### Films that contain bromine compared by electron affinity and minimum direct gap

Below are SCAN values of electron affinity and minimum direct gap for 7 films that contain bromine, obtained with VASP 6.6.1. Geometries come from an earlier relaxation with PBEsol.

```
crystal         crystal structure    film  electron affinity (eV)  minimum direct gap (eV)
CsBr(110)               CsCl type  15.0 Å                     0.7                    4.731
LiBr(001)               rock salt  10.8 Å                     1.1                    5.857
RbBr(001)               rock salt  13.6 Å                     1.2                    4.954
Ca2BrN(11-20)                R-3m   7.3 Å                     1.5                    1.576
Ca2SbBr(11-20)              P-6m2   5.3 Å                     2.6                    1.882
BaBiBrO2(100)                I4mm   8.1 Å                     2.8                    2.284
LiAlBr4(100)                 Cmmm  16.8 Å                     5.2                    1.194
```

Where the minimum direct gap is larger, the electron affinity is usually smaller. An exception is BaBiBrO2(100): its minimum direct gap is larger than that of Ca2BrN(11-20) (2.284 eV against 1.576 eV), yet its electron affinity is larger (2.8 eV against 1.5 eV). Among these crystals, LiBr(001) shows the largest minimum direct gap and LiAlBr4(100) the smallest, with 5.857 eV and 1.194 eV.